# Crystals of three elements, calculated minimum direct gaps

We ran HSE06@PBE calculations in GPAW for 16 crystals of three elements and report their minimum direct gaps in the following table. Before these calculations, the structures had been relaxed with PBEsol. No calculation was needed for the mean atomic mass, which is given by the formula.

| crystal | minimum direct gap (eV) | mean atomic mass (u) |
|---|---|---|
| YAlN2 (P-4m2) | 3.65 | 35.98 |
| Mg2AsI (P3m1) | 2.42 | 62.61 |
| Na3SbSe4 (I-43m) | 1.79 | 63.33 |
| AlGa3P4 (P-4m2) | 2.28 | 45.01 |
| Mg3ZnO4 (Cm) | 4.22 | 25.29 |
| SrBi2O6 (P-31m) | 2.89 | 66.84 |
| KMgBi (P4/nmm) | 1.07 | 90.79 |
| Al3Ga2As5 (C2) | 2.18 | 59.50 |
| Sr3SbP (Pmm2) | 0.81 | 83.12 |
| RbSbO2 (C2/c) | 3.20 | 59.81 |
| Sr3PbF8 (C2/m) | 6.70 | 51.84 |
| Al4As3P (P-43m) | 2.00 | 45.46 |
| MgZn2O3 (Immm) | 4.32 | 33.84 |
| ZnAg6Cl8 (Fm-3m) | 2.62 | 66.41 |
| Ge3Te2S (Cm) | 0.74 | 84.19 |
| MgSnO3 (cubic perovskite) | 3.72 | 38.20 |

In most cases, the crystal with the larger minimum direct gap has the lower mean atomic mass. Compare SrBi2O6 and Al4As3P: SrBi2O6 has a larger minimum direct gap, 2.89 eV against 2.00 eV, and still its mean atomic mass of 66.84 u is higher than the 45.46 u of Al4As3P. Of all entries, Sr3PbF8 has the largest minimum direct gap (6.70 eV), while Ge3Te2S has the smallest (0.74 eV). For the 3 entries that contain phosphorus, the minimum direct gap averages 1.70 eV. The remaining entries average 3.04 eV.